### Band gap, electron affinity and ionisation energy of sheets that contain selenium

All the values in the table below come from calculations, not measurements: HSE06 in VASP 6.6.1 was used to work out the band gap, electron affinity and ionisation energy of 9 sheets that contain selenium. These calculations start from crystal structures that had been relaxed with another method, namely rev-vdW-DF2.

```
crystal                                 form  band gap (eV)  electron affinity (eV)  ionisation energy (eV)
Ge2BiSbSe5           turned 180°, Se over Sb            0.7                    4.65                    5.34
SnSe                                3 layers            1.2                    3.44                    4.69
GeSe                                4 layers            1.3                    3.52                    4.85
Sc2Ge2Se5                       single layer            1.4                    4.73                    6.09
Ti2Tl2AsPSe10                   single layer            1.7                    4.42                    6.16
Ge4SeS3                         single layer            1.8                    3.14                    4.91
Mo2SeS3                             2 layers            1.9                    4.28                    6.13
WSe2           turned 180°, Se over a hollow            2.0                    3.45                    5.48
CdPSe3                          single layer            2.4                    3.87                    6.25
```

As a rule, crystals with a larger band gap also have a higher ionisation energy, though there are exceptions. Not every pair follows this. The ionisation energy of WSe2 (5.48 eV) is lower than that of Ti2Tl2AsPSe10 (6.16 eV), even though WSe2 has a larger band gap, 2.0 eV against 1.7 eV. Comparing GeSe with Ge2BiSbSe5 gives another counter-example. Of the two, GeSe has the larger band gap, 1.3 eV rather than 0.7 eV, and yet the ionisation energy of GeSe, 4.85 eV, is lower than the 5.34 eV found for Ge2BiSbSe5. The highest ionisation energy in this table is that of CdPSe3, 6.25 eV, while the lowest is that of SnSe, 4.69 eV.